Computed minimum optical phonon frequency, maximum zone-centre phonon frequency without LO shift and density of states near the Fermi level for crystals that contain niobium

The minimum optical phonon frequency, maximum zone-centre phonon frequency without LO shift and density of states near the Fermi level given here for 14 crystals that contain niobium are results of PBEsol calculations run in the unnamed code. The mean atomic mass is not a result of the calculations but follows from the formula.

| crystal | min. optical phonon at Γ (cm⁻¹) | mean atomic mass (u) | max. phonon at Γ, no LO shift (cm⁻¹) | DOS within 0.2 eV of the Fermi level (states/eV per atom) |
|---|---|---|---|---|
| NbAl2 (I4/mmm) | 227.00 | 49 | 325.8 | 0.73 |
| Nb3MoN4 (Pmm2) | 177.27 | 54 | 655.0 | 0.24 |
| HfNbC2 (I4_1/amd) | 173.72 | 74 | 621.7 | 0.27 |
| Nb2SeS (P-6m2) | 150.41 | 74 | 350.0 | 0.72 |
| HfTiNbN3 (I4mm) | 131.94 | 60 | 636.8 | 0.38 |
| NbMoGe4 (P4/mmm) | 127.06 | 80 | 251.5 | 0.32 |
| YNbN2 (P6_3/mmc) | 117.42 | 52 | 664.0 | 0.02 |
| Hf3NbN4 (Pmmm) | 116.35 | 86 | 563.8 | 0.32 |
| MgNbMo2 (P2/m) | 113.56 | 77 | 352.2 | 0.74 |
| NbAl5Ir2 (I4/mmm) | 109.74 | 77 | 380.9 | 0.14 |
| TiTaNb2 (P4mm) | 92.71 | 104 | 231.6 | 1.61 |
| TiNb2Ru3 (P-3m1) | 72.32 | 89 | 217.2 | 1.17 |
| HfNbW2N4 (P3m1) | 62.78 | 87 | 646.4 | 0.45 |
| SrCaNb2O6 (P4/mmm) | -86.65 | 41 | 683.8 | 0.23 |

The highest maximum zone-centre phonon frequency without LO shift in the table belongs to SrCaNb2O6, at 683.8 cm⁻¹, and the lowest to TiNb2Ru3, at 217.2 cm⁻¹. A higher maximum zone-centre phonon frequency without LO shift mostly goes with a lower density of states near the Fermi level in this table. Compared with NbAl5Ir2, HfNbW2N4 goes against the tendency. Its maximum zone-centre phonon frequency without LO shift is higher (646.4 cm⁻¹ against 380.9 cm⁻¹), but its density of states near the Fermi level is higher (0.45 states/eV per atom against 0.14 states/eV per atom). Another exception concerns MgNbMo2 and NbMoGe4. The maximum zone-centre phonon frequency without LO shift of MgNbMo2 is higher (352.2 cm⁻¹ against 251.5 cm⁻¹), but its density of states near the Fermi level is higher (0.74 states/eV per atom against 0.32 states/eV per atom for NbMoGe4). For the 5 crystals that contain nitrogen, the mean maximum zone-centre phonon frequency without LO shift is 633.2 cm⁻¹, against 379.4 cm⁻¹ for the rest.

In the table of phonon frequencies, imaginary modes are listed as negative numbers. Such modes indicate that the structure is unstable in the given form.